Minimum direct gap and lattice parameter a of crystals of space group Pm-3m that contain nitrogen

The table lists the minimum direct gap and lattice parameter a of 6 crystals of space group Pm-3m that contain nitrogen. All values were calculated with WC in SIESTA.

| crystal | minimum direct gap (eV) | a (Å) |
|---|---|---|
| Al3InN4 | 3.110 | 4.2740 |
| Sc3InN4 | 0.624 | 4.5361 |
| ScAl3N4 | 1.961 | 4.1999 |
| Sr3BiN | 0.154 | 5.1789 |
| Sr3AsN | 0.365 | 5.0527 |
| YAl3N4 | 1.386 | 4.3697 |

Of all crystals in the table, Sr3BiN has the largest lattice parameter a, at 5.1789 Å. The smallest lattice parameter a belongs to ScAl3N4, at 4.1999 Å. Look at the lattice parameter a and the minimum direct gap side by side. Where the lattice parameter a is larger, the minimum direct gap is mostly smaller. An exception appears with Al3InN4 and ScAl3N4. Of the two, Al3InN4 has the larger lattice parameter a: 4.2740 Å versus 4.1999 Å. Its minimum direct gap, however, is larger: 3.110 eV versus 1.961 eV. Split the table into two groups. The 3 crystals that contain aluminium average 4.2812 Å in lattice parameter a. The rest average 4.9226 Å.